## Computed Fermi velocity and density of states near the Fermi level for crystals of space group P4/mmm

For 13 crystals of space group P4/mmm, we calculated the Fermi velocity and density of states near the Fermi level with LDA, using FLEUR, and the results are collected in the table below. The crystal structures used here had been relaxed beforehand with a different method, PBE. No calculation is needed for the mean atomic mass, which follows from the formula of each crystal.

```
crystal  mean Fermi velocity (×10⁵ m/s)  mean atomic mass (u)  DOS within 0.2 eV of the Fermi level (states/eV per atom)
CdCoO2                              1.0                  50.8                                                       1.25
FeCo3                               2.8                  58.2                                                       1.22
TiAl                                3.6                  37.4                                                       0.93
MnNi                                3.1                  56.8                                                       0.84
NbAlCo2                             3.7                  59.4                                                       0.76
FePt                                4.7                 125.5                                                       0.71
AlIn                               14.5                  70.9                                                       0.43
InCu                               11.2                  89.2                                                       0.37
Al2CuAg                             9.3                  56.3                                                       0.36
NbAlRu2                             4.4                  80.5                                                       0.32
CuScO2                              5.1                  35.1                                                       0.30
Ru2SiGe                             8.2                  75.7                                                       0.17
ScBN2                               4.6                  20.9                                                       0.17
```

For the 3 crystals that contain cobalt, the mean density of states near the Fermi level comes to 1.08 states/eV per atom, against 0.46 states/eV per atom for all others. As a rule, though not without exceptions, a higher Fermi velocity goes along with a lower density of states near the Fermi level in this set. The trend does not hold for AlIn and ScBN2. Although the Fermi velocity of AlIn, 14.5 ×10⁵ m/s, is higher than that of ScBN2, 4.6 ×10⁵ m/s, its density of states near the Fermi level is higher, at 0.43 states/eV per atom against 0.17 states/eV per atom. The same kind of exception also appears for InCu and CuScO2, where the higher Fermi velocity belongs to InCu (11.2 ×10⁵ m/s against 5.1 ×10⁵ m/s) and yet the density of states near the Fermi level of InCu is higher, at 0.37 states/eV per atom compared with 0.30 states/eV per atom for CuScO2.